**Computed work function and density of states near the Fermi level across films with (11-20) faces that contain boron**

Calculated with PBE in CP2K, the work function and density of states near the Fermi level of 11 films with (11-20) faces that contain boron are collected in the table below. The geometries used here were relaxed with PBEsol in an earlier step.

```
crystal         crystal structure                    film  work function (eV)  DOS within 0.2 eV of the Fermi level (states/eV per atom)
TaNb2B6(11-20)                  –  9 Å, Ta at the surface                 4.9                                                      0.283
Nb2WB6(11-20)                   –   9 Å, W at the surface                 5.4                                                      0.391
NbB2(11-20)                     –  9 Å, Nb at the surface                 4.8                                                      0.310
InBAs2(11-20)                P3m1                   5.6 Å                 4.7                                                      0.336
YB2(11-20)                 P6/mmm                  11.5 Å                 2.9                                                      0.369
NbSi2B(11-20)                 R3m                   4.7 Å                 4.4                                                      0.478
InBAsN(11-20)                 R3m                   5.2 Å                 4.7                                                      0.121
WMoB4(11-20)                  R3m                   4.5 Å                 5.1                                                      0.251
NbMoB4(11-20)              P6/mmm                   7.7 Å                 5.1                                                      0.422
HfNb2B6(11-20)                  –  9 Å, Hf at the surface                 4.6                                                      0.138
TiB2(11-20)                P6/mmm                   7.5 Å                 4.6                                                      0.445
```

Across the table, the work function says little about the density of states near the Fermi level. At 5.4 eV, the work function of Nb2WB6(11-20) is the largest in the set, and at 2.9 eV, that of YB2(11-20) is the smallest.